**Band gaps in crystals that contain indium**

Calculations with evGW@r2SCAN in VASP 6.6.1 gave the band gaps of 8 crystals that contain indium. The table shows the results. The crystal structures had been relaxed with HSE06 before these calculations. The mean atomic mass is set by the formula of each crystal. The calculations do not affect it.

| crystal | structure | mean atomic mass (u) | band gap (eV) |
|---|---|---|---|
| Sc2AlGa4InAs8 | Pm | 69.37 | 1.355 |
| ScAlGa4In2As8 | Pm | 73.74 | 1.044 |
| Al3InP4 | Amm2 | 39.96 | 2.292 |
| GaInAsP | Pmm2 | 72.61 | 1.233 |
| AlGa4In3As8 | Pm | 78.11 | 0.781 |
| ScInO3 | Pmn2_1 | 41.55 | 4.103 |
| ScAlIn2O6 | C2/m | 39.76 | 3.704 |
| GaInAsP | I-4m2 | 72.61 | 1.100 |

The mean atomic mass tends to fall as the band gap rises. When the band gap is larger, the mean atomic mass is mostly lower. An exception is ScInO3. Its band gap of 4.103 eV is larger than the 2.292 eV of Al3InP4. Its mean atomic mass of 41.55 u is higher than the 39.96 u of Al3InP4. The band gap is largest for ScInO3, at 4.103 eV. It is smallest for AlGa4In3As8, at 0.781 eV.